Comparing density of states near the Fermi level and substitution energy across point defects in crystals that contain indium

For 9 point defects in crystals that contain indium, we worked out the density of states near the Fermi level and substitution energy. The method was PBE, and the program was VASP. The table shows the values.

```
crystal      crystal structure                      defect  DOS within 0.4 eV of the Fermi level (states/eV per atom)  substitution energy (eV)
GaInAsN                    R3m   O-doped, cell of 28 atoms                                                      0.100                      -2.4
CaIn2                 P6_3/mmc  La-doped, cell of 36 atoms                                                      0.248                      -0.2
AgInTe2                    R3m  Cu-doped, cell of 28 atoms                                                      0.219                       0.0
In2Pt             antifluorite  Sb-doped, cell of 24 atoms                                                      0.429                       0.1
InAgAu3                   P3m1  Cd-doped, cell of 30 atoms                                                      0.373                       0.2
InPt5P                  P4/mmm  Ga-doped, cell of 28 atoms                                                      0.294                       0.2
InCu4Au3Sn4               P4mm  Cd-doped, cell of 24 atoms                                                      0.342                       0.4
InAu                    P4/mmm  Hg-doped, cell of 32 atoms                                                      0.310                       0.4
La6In2CO                P4/mmm   N-doped, cell of 40 atoms                                                      0.653                       2.8
```

N-doped La6In2CO has the highest density of states near the Fermi level in the table, at 0.653 states/eV per atom. O-doped GaInAsN has the lowest density of states near the Fermi level, at 0.100 states/eV per atom. In most cases, a higher density of states near the Fermi level goes with a higher substitution energy. There may be exceptions. The trend does not hold for Sb-doped In2Pt and Hg-doped InAu. Sb-doped In2Pt has a density of states near the Fermi level of 0.429 states/eV per atom and Hg-doped InAu one of 0.310 states/eV per atom. Still, the substitution energy of Sb-doped In2Pt is lower: 0.1 eV against 0.4 eV.

The defects are neutral. Their energies are for atoms exchanged with the pure elements.